We consider 13 crystals that contain silver. Their band gaps were calculated at the PBE+D3 level with Quantum ESPRESSO and are listed in the table. The calculations start from structures that had been relaxed with PBE. The mean atomic mass needs no calculation, since it follows from the chemical formula alone.

```
crystal             mean atomic mass (u)  band gap (eV)
RbAgIBr (R3m)                        100            2.1
AlInAg2 (Pmm2)                        89            0.0
NaAgIBr (R3m)                         84            1.9
CuAg2TeS3I (Cm)                       79            0.7
Ca3Ag3SbP2 (P-6)                      70            0.0
LiCuAgTeS3I (P1)                      66            1.0
Ca3Ag3AsP2 (P-6)                      65            0.0
CuAgAs2S2 (Pmn2_1)                    64            0.0
Rb3AgAu2C6N6 (P-1)                    51            3.2
Ag2CO3 (C2/m)                         46            0.4
Cu3AgO8 (Amm2)                        36            0.0
ZnAgP2HO7 (P-1)                       29            2.6
Na7AgB4O10 (P1)                       21            2.7
```

The mean atomic mass does not follow the band gap in any evident way here. Band gaps calculated with PBE+D3 are usually smaller than measured ones. These results do not indicate whether the crystals can all be made. Some of them have so far existed only on paper.